In the table, 10 point defects in crystals that contain carbon appear with their change in volume per atom and distance to the site's neighbours. Each value was calculated with PET-MAD-S 1.6 in UPET.

| crystal | crystal structure | defect | change in volume (%) | mean distance to neighbours (Å) |
|---|---|---|---|---|
| HfC | rock salt | F-doped, cell of 32 atoms | 0.5 | 2.464 |
| Hf4CN3 | Pm-3m | 25% P | 3.1 | 2.435 |
| TiWPC | P-6m2 | O-doped, cell of 32 atoms | −1.7 | 2.402 |
| HfNbWC3 | P3m1 | 8.33% N | 0.0 | 2.327 |
| MoSi2C3 | P3m1 | 6.25% In | 2.3 | 2.113 |
| SiC | rock salt | 12.5% Al | 0.6 | 2.067 |
| Si2GeC | P3m1 | N-doped, cell of 36 atoms | 0.5 | 2.065 |
| NbSiC2 | P3m1 | 5.56% N | −0.5 | 2.041 |
| Si4GeC3 | Pmm2 | 16.7% N | −0.2 | 1.972 |
| Si8GeC7 | Pm | 7.14% B | 1.3 | 1.958 |

The distance to the site's neighbours did not follow the change in volume per atom in any clear way here. The largest change in volume per atom in the table belonged to Hf4CN3 with 25% P, at 3.1 %, while O-doped TiWPC had the smallest change in volume per atom, at −1.7 %.